# A look at elastic constant C33 and lattice parameter c in crystals with the hcp structure

None of the values below were measured. The elastic constant C33 and lattice parameter c of these 12 crystals with the hcp structure were calculated with PBEsol in VASP.

| crystal | C33 (GPa) | c (Å) |
|---|---|---|
| K | 7 | 7.7174 |
| Sr | 27 | 6.8837 |
| La | 51 | 5.9497 |
| Zr | 173 | 5.1191 |
| Hf | 209 | 4.9893 |
| Pd | 302 | 4.5630 |
| Ir | 669 | 4.4075 |
| Tc | 590 | 4.3550 |
| Ni | 391 | 4.0195 |
| Co | 465 | 3.9606 |
| Fe | 665 | 3.8396 |
| Be | 383 | 3.5619 |

Where the elastic constant C33 is higher, the lattice parameter c is mostly smaller. Not every pair fits. With an elastic constant C33 of 669 GPa, Ir is ahead of Be at 383 GPa, but its lattice parameter c of 4.4075 Å is larger than the 3.5619 Å of Be. Looking at elastic constant C33 alone, Ir leads with 669 GPa, and K trails with 7 GPa.